The values in this table are change in volume per atom, distance to the site's neighbours and substitution energy for 12 point defects in crystals that contain cadmium, calculated in VASP at the PBEsol level.

| crystal | crystal structure | defect | change in volume (%) | mean distance to neighbours (Å) | substitution energy (eV) |
|---|---|---|---|---|---|
| MgZnCdS3 | P3m1 | Te-doped, cell of 24 atoms | 3.7 | 2.7700 | 1.3 |
| Cd2HgTe2Se | P3m1 | Br-doped, cell of 24 atoms | 2.6 | 2.9322 | 0.3 |
| CdTe | zinc blende | Sr-doped, cell of 32 atoms | 2.5 | 3.1356 | -1.7 |
| ZnCd3Se4 | P-43m | Hg-doped, cell of 32 atoms | 1.6 | 2.6576 | 0.9 |
| Zn2CdS3 | P3m1 | Sb-doped, cell of 24 atoms | 1.5 | 2.6719 | 2.7 |
| MgCd2S3 | P3m1 | P-doped, cell of 24 atoms | 0.7 | 2.5167 | 3.2 |
| CdZnS2 | R3m | Au-doped, cell of 28 atoms | 0.7 | 2.4697 | 2.5 |
| Cd2SeS | R3m | As-doped, +0.5% biaxial strain in the (0001) plane, cell of 28 atoms | 0.1 | 2.5827 | 2.2 |
| ZnCdO2 | P3m1 | Al-doped, −2.4% biaxial strain in the (0001) plane, cell of 36 atoms | -0.1 | 1.8074 | -3.8 |
| MgCdSn2O6 | R3 | V-doped, cell of 40 atoms | -1.5 | 1.9627 | -1.5 |
| ZnCdW2O8 | P2 | V-doped, cell of 24 atoms | -2.1 | 1.9076 | 1.8 |
| Cr2CdS4 | spinel | Al-doped, cell of 28 atoms | -2.3 | 2.3036 | -0.6 |

On the whole, the change in volume per atom rises along with the distance to the site's neighbours: where the distance to the site's neighbours is larger, the change in volume per atom is usually larger too. Al-doped Cr2CdS4 and Al-doped ZnCdO2 are a case where the trend breaks. Although Al-doped Cr2CdS4 has the larger distance to the site's neighbours, at 2.3036 Å versus 1.8074 Å, its change in volume per atom is smaller, at -2.3 % versus -0.1 %. The 3 crystals that contain oxygen have a mean change in volume per atom of -1.2 %, while the rest average 1.2 %. At the top end of the change in volume per atom column sits Te-doped MgZnCdS3 with 3.7 %. At the bottom end sits Al-doped Cr2CdS4 with -2.3 %. The defect energies are for neutral defects, with atoms exchanged with the pure elements.